The ionisation energy and surface energy of films with (100) faces from calculation

Below are the ionisation energy and surface energy of 15 films with (100) faces, all calculated with r2SCAN using GPAW.

| crystal | crystal structure | film | ionisation energy (eV) | surface energy (J/m²) |
|---|---|---|---|---|
| HfNbNO3(100) | P2_1 | 9.9 Å | 7.3 | 1.45 |
| Ca3H2I4(100) | I4/mmm | 8.9 Å | 6.6 | 0.14 |
| ZrSO(100) | P4/nmm | 9.0 Å | 6.2 | 0.99 |
| B3P2N(100) | Imm2 | 6.0 Å | 5.8 | 1.22 |
| Tl2CdGeTe4(100) | I-42m | 8.3 Å | 5.6 | 0.18 |
| Mg5Te3Se2(100) | C2/m | 9.2 Å | 5.4 | 0.35 |
| AlIn2As3(100) | I-4m2 | 8.4 Å | 5.2 | 0.65 |
| In3As2P(100) | I-4m2 | 6.4 Å | 5.2 | 0.66 |
| B2Te5(100) | I4/m | 7.6 Å | 5.1 | 0.19 |
| AlGa4Sb5(100) | Imm2 | 8.7 Å | 4.8 | 0.59 |
| HfSiSe(100) | P4/nmm | 7.2 Å | 4.7 | 1.56 |
| BaTeS2(100) | P-42_1m | 3.6 Å | 4.5 | 0.45 |
| Sn3TeSe2(100) | Immm | 8.7 Å | 4.5 | 0.15 |
| KMgBi(100) | P4/nmm | 12.2 Å | 3.7 | 0.44 |
| BaCdSbF(100) | P4/nmm | 4.6 Å | 3.7 | 0.55 |

The surface energy does not follow the ionisation energy in any clear way here.